We calculate the density, mean nearest-neighbour distance and formation energy of 13 crystals that contain vanadium. We use PBE and run the calculations in CP2K 2026.2. The table below shows the results. No calculation gives the mean atomic mass. We take it from the formula.

```
crystal    structure  density (g/cm³)  mean nearest-neighbour distance (Å)  formation energy (eV/atom)  mean atomic mass (u)
Ti2VCN2         Imm2             5.47                               2.0850                     -1.3170                  31.1
VAl3          I4/mmm             3.71                               2.6624                     -0.2972                  33.0
Li2TaVO6        P4/m             5.34                               1.9872                     -2.4139                  34.2
Ti3VSi4         Pmmm             4.46                               2.5722                     -0.4509                  38.4
La2V2O9         C2/m             4.90                               1.9277                     -2.4217                  40.3
NbVCO           P3m1             6.94                               2.1331                     -1.1275                  43.0
TaVO5         P4/nmm             5.50                               1.7497                     -2.6449                  44.6
ZrTiVSi3        Amm2             4.86                               2.6328                     -0.5679                  45.7
ZrHf2VO8        Pmm2             7.98                               2.0255                     -3.1252                  52.3
TaVC2           R-3m            10.49                               2.1491                     -0.5936                  64.0
ZrTi2VGe4       Pmmm             6.56                               2.6340                     -0.3893                  66.1
Ta2NbVSi4       Pmmm             8.46                               2.5542                     -0.2678                  77.3
Ta3V3GaGe         R3            11.17                               2.5596                     -0.1508                 104.8
```

Crystals with a larger mean nearest-neighbour distance mostly have a higher formation energy as well. Ta2NbVSi4 has a mean nearest-neighbour distance of 2.5542 Å and a formation energy of -0.2678 eV/atom. ZrTiVSi3 has a larger mean nearest-neighbour distance, 2.6328 Å. Its formation energy, -0.5679 eV/atom, is nonetheless lower. This pair goes against the trend. The mean nearest-neighbour distance of VAl3 is 2.6624 Å. This is the largest value here. The smallest value belongs to TaVO5, at 1.7497 Å.